# Calculated elastic constant C13, minimum optical phonon frequency and elastic constant C33 for crystals that contain zinc

The following table gives elastic constant C13, minimum optical phonon frequency and elastic constant C33 for 17 crystals that contain zinc, as calculated by LAMMPS 22 Jul 2025 at the Stillinger-Weber level.

<table>
<tr><th>crystal</th><th>C13 (GPa)</th><th>min. optical phonon at Γ (cm⁻¹)</th><th>C33 (GPa)</th></tr>
<tr><td>Zn3TeS2 (I-4m2)</td><td>68</td><td>90.1</td><td>100</td></tr>
<tr><td>Zn2TeS (P-4m2)</td><td>68</td><td>121.1</td><td>105</td></tr>
<tr><td>Zn5TeSe2S2 (I-4m2)</td><td>65</td><td>54.2</td><td>106</td></tr>
<tr><td>ZnHg2S3 (P3m1)</td><td>60</td><td>47.8</td><td>126</td></tr>
<tr><td>Zn4CdS5 (R3m)</td><td>58</td><td>46.9</td><td>127</td></tr>
<tr><td>Zn3CdTeS3 (P3m1)</td><td>58</td><td>53.1</td><td>132</td></tr>
<tr><td>Zn6Te5S (P-4m2)</td><td>49</td><td>40.0</td><td>82</td></tr>
<tr><td>Zn2Hg2TeSe2S (P3m1)</td><td>48</td><td>34.8</td><td>103</td></tr>
<tr><td>Zn4Hg4Te5S3 (P3m1)</td><td>48</td><td>18.4</td><td>96</td></tr>
<tr><td>Zn4CdSe4S (R3m)</td><td>44</td><td>43.7</td><td>116</td></tr>
<tr><td>Zn5HgSe6 (P3m1)</td><td>41</td><td>29.6</td><td>96</td></tr>
<tr><td>Zn2Cd3Te3S2 (R3m)</td><td>40</td><td>35.9</td><td>99</td></tr>
<tr><td>ZnHg3Se4 (P3m1)</td><td>38</td><td>30.4</td><td>83</td></tr>
<tr><td>ZnHg4Se5 (R3m)</td><td>37</td><td>25.0</td><td>82</td></tr>
<tr><td>Zn2Cd2Te3Se (P3m1)</td><td>35</td><td>41.2</td><td>92</td></tr>
<tr><td>Zn2CdHgTe4 (R3m)</td><td>32</td><td>30.8</td><td>73</td></tr>
<tr><td>Zn2Cd3Te5 (R3m)</td><td>30</td><td>29.3</td><td>74</td></tr>
</table>

- The largest value of minimum optical phonon frequency belongs to Zn2TeS (121.1 cm⁻¹), the smallest to Zn4Hg4Te5S3 (18.4 cm⁻¹).
- The data show a general tendency for minimum optical phonon frequency to increase as elastic constant C13 increases.
- One exception: elastic constant C13 is 48 GPa for Zn4Hg4Te5S3 and 35 GPa for Zn2Cd2Te3Se, while minimum optical phonon frequency is 18.4 cm⁻¹ for Zn4Hg4Te5S3 and 41.2 cm⁻¹ for Zn2Cd2Te3Se, so the minimum optical phonon frequency of Zn4Hg4Te5S3 is lower despite its higher elastic constant C13.
- The 7 crystals that contain mercury have a mean minimum optical phonon frequency of 31.0 cm⁻¹. For the others, the mean is 55.5 cm⁻¹.